Elastic constants C12 of crystals that contain zirconium

Below are 10 crystals that contain zirconium. Their elastic constants C12 were calculated with r2SCAN+D3(BJ). The program was VASP. The mean atomic mass is not a result of the calculations. It follows from the formula.

```json
[
  {"crystal": "ZrSeS", "structure": "P-3m1", "mean atomic mass (u)": 67.42, "C12 (GPa)": 26},
  {"crystal": "Zr3SiS8", "structure": "P-3m1", "mean atomic mass (u)": 46.52, "C12 (GPa)": 33},
  {"crystal": "ZrTe2", "structure": "CdI2 type", "mean atomic mass (u)": 115.47, "C12 (GPa)": 15},
  {"crystal": "ZrSi3S8", "structure": "P-3m1", "mean atomic mass (u)": 36.00, "C12 (GPa)": 49},
  {"crystal": "ZrSeS", "structure": "P3m1", "mean atomic mass (u)": 67.42, "C12 (GPa)": 27},
  {"crystal": "ZrS2", "structure": "CdI2 type", "mean atomic mass (u)": 51.78, "C12 (GPa)": 28},
  {"crystal": "ZrSe2", "structure": "CdI2 type", "mean atomic mass (u)": 83.06, "C12 (GPa)": 24},
  {"crystal": "Zr2SeS3", "structure": "P-3m1", "mean atomic mass (u)": 59.60, "C12 (GPa)": 27},
  {"crystal": "ZrHfS4", "structure": "P3m1", "mean atomic mass (u)": 66.33, "C12 (GPa)": 30},
  {"crystal": "Zr2Se3S", "structure": "P-3m1", "mean atomic mass (u)": 75.24, "C12 (GPa)": 25}
]
```

The elastic constant C12 ranges from 15 GPa for ZrTe2 to 49 GPa for ZrSi3S8. As a rule, a higher mean atomic mass goes with a lower elastic constant C12 in this table. Compare ZrHfS4 with ZrS2. ZrHfS4 has a mean atomic mass of 66.33 u, ZrS2 one of 51.78 u. Still, ZrHfS4 has a higher elastic constant C12, with 30 GPa against 28 GPa.